Band gaps of crystals that contain platinum: calculated values

The table below gives the band gaps of 10 crystals that contain platinum, calculated with HSE06 in VASP. Before these calculations, the structures were relaxed with PBEsol. The mean atomic mass is simply derived from the formula and is not a calculated result.

| crystal | band gap (eV) | mean atomic mass (u) |
|---|---|---|
| Rb4HfPtBr12 (P-3m1) | 2.5 | 93.02 |
| PtSO (P4/nmm) | 0.0 | 81.05 |
| CsPt2Se3 (R-3m) | 1.8 | 126.66 |
| KPt2Se3 (R-3m) | 1.6 | 111.03 |
| Ca2NiPtO6 (P-3m1) | 2.5 | 42.99 |
| Cs2Pt (P6_3/mmc) | 2.6 | 153.63 |
| PtSn4 (Ccce) | 0.0 | 133.98 |
| Co2NiPt (P4/mmm) | 0.0 | 92.91 |
| Pt2NCl (P-4m2) | 0.0 | 109.90 |
| PdPtI4 (Pc) | 1.5 | 134.85 |

Across these crystals, the band gap and the mean atomic mass vary without any clear relation to each other.